A table of Debye temperature, maximum zone-centre phonon frequency without LO shift and minimum optical phonon frequency for crystals of four elements

For 14 crystals of four elements, the Debye temperature, maximum zone-centre phonon frequency without LO shift and minimum optical phonon frequency were calculated with MACE-MPA-0 in MACE, and the table gathers the results.

```
crystal      structure  elastic Debye temperature (K)  max. phonon at Γ, no LO shift (cm⁻¹)  min. optical phonon at Γ (cm⁻¹)
AlIn2TlSb4       P-4m2                            175                                274.81                             31.4
Zn3CdTe2Se2         Pm                            209                                196.33                             38.9
GaIn5As3N3          Cm                            240                                444.21                             35.8
BaMg2Hg3O6        C2/m                            242                                653.34                             33.8
Ga3BAs3N            Cm                            272                                605.49                             54.1
GaNiPdAs        Pmn2_1                            277                                220.56                             71.5
CoNi3PtGe         P3m1                            291                                265.47                             32.0
Zn5BeTeS5         P3m1                            330                                491.45                             38.2
Ba2TlRuO6        Fm-3m                            340                                627.48                           -115.2
In2GeSnO7           Cm                            372                                843.90                             74.7
Zr2TiTa5Si4       Cmm2                            400                                335.57                             72.0
ZrHf6TaN8         Fmm2                            496                                592.98                            105.8
WMoSi2Ge2         P4mm                            544                                315.80                            112.1
HfTaNb2C4       P4/mmm                            641                                601.86                            126.5
```

Where the minimum optical phonon frequency is higher, the Debye temperature is usually higher too. Zn3CdTe2Se2 and Ba2TlRuO6 do not fit the pattern. The minimum optical phonon frequency of Zn3CdTe2Se2, 38.9 cm⁻¹, is higher than that of Ba2TlRuO6, -115.2 cm⁻¹, but its Debye temperature is lower: 209 K versus 340 K. No other crystal in the table reaches the Debye temperature of HfTaNb2C4, 641 K, and none falls below that of AlIn2TlSb4, 175 K. A mean Debye temperature of 512 K for the 3 crystals that contain tantalum stands against 299 K for all the others.

In the table, negative phonon frequencies stand for imaginary ones. An imaginary frequency means the structure is not stable in this form.